For 14 point defects in crystals that contain germanium we computed the distance to the site's neighbours and substitution energy with PBEsol in Quantum ESPRESSO 7.5, and the results are collected in the table.

| crystal | crystal structure | defect | mean distance to neighbours (Å) | substitution energy (eV) |
|---|---|---|---|---|
| Si3GeC2 | C222_1 | B-doped, cell of 24 atoms | 2.009 | 0.26 |
| PdPtGe | Amm2 | As-doped, cell of 27 atoms | 2.554 | 0.73 |
| AlGeP | P3m1 | Pb-doped, cell of 24 atoms | 2.605 | 1.24 |
| Hf4Co7Ge6 | Im-3m | Zn-doped, cell of 34 atoms | 2.559 | 1.98 |
| Hf3Ge3N8 | R3 | S-doped, cell of 28 atoms | 2.413 | 0.14 |
| Si5GeN8 | Pm | In-doped, cell of 28 atoms | 2.000 | 6.27 |
| Ge2SiN4 | Pm | C-doped, cell of 28 atoms | 1.847 | 3.48 |
| Si3Ge7 | Imm2 | P-doped, cell of 30 atoms | 2.392 | 0.49 |
| GeC | zinc blende | P-doped, cell of 32 atoms | 1.832 | 0.67 |
| Ge3N4 | I-43d | Hf-doped, cell of 28 atoms | 2.025 | −2.80 |
| Si3GeC4 | P3m1 | B-doped, cell of 32 atoms | 1.954 | 1.96 |
| Ge | diamond | As-doped, cell of 32 atoms | 2.511 | 0.61 |
| Si3Ge3N8 | Cc | Sb-doped, cell of 28 atoms | 2.049 | 3.66 |
| Pd6Si2Ge | P-62m | As-doped, cell of 27 atoms | 2.651 | 0.81 |

The substitution energy spans the range from −2.80 eV for Hf-doped Ge3N4 to 6.27 eV for In-doped Si5GeN8. Taken side by side, the distance to the site's neighbours and the substitution energy of these crystals scatter without a clear pattern. For the 7 crystals that contain silicon, the substitution energy averages 2.42 eV, compared with 0.37 eV for all the others. A similar distance to the site's neighbours does not mean a similar substitution energy. Hf-doped Ge3N4 and Sb-doped Si3Ge3N8 have 2.025 Å and 2.049 Å for the distance to the site's neighbours, but −2.80 eV and 3.66 eV for the substitution energy.

These are neutral defects. Their energies are taken relative to the pure elements, with which atoms are exchanged.